### Calculated band gaps of crystals that contain oxygen

Here we have calculated the band gaps for 8 crystals that contain oxygen, using PBE as the method and Elk as the program, and collected the results in a table. The structures used here were not relaxed with the same method but had been relaxed beforehand with r2SCAN. The mean atomic mass in the table is not a result of the calculations. It follows directly from the chemical formula.

\begin{tabular}{lrrr}
\hline
crystal & structure & mean atomic mass (u) & band gap (eV) \\
\hline
ScTaO4 & P-4m2 & 48.3 & 2.67 \\
YTaO4 & P-4m2 & 55.6 & 2.46 \\
SrZrAl2O6 & P4/mmm & 32.9 & 1.76 \\
Bi2O3 & P-3m1 & 93.2 & 1.15 \\
Sb2O3 & P-3m1 & 58.3 & 0.41 \\
InAgO2 & R-3m & 63.7 & 0.32 \\
NaTiO3 & P4mm & 23.8 & 0.00 \\
CdO & rock salt & 64.2 & 0.00 \\
\hline
\end{tabular}

For these crystals, the mean atomic mass varies without any clear link to the band gap.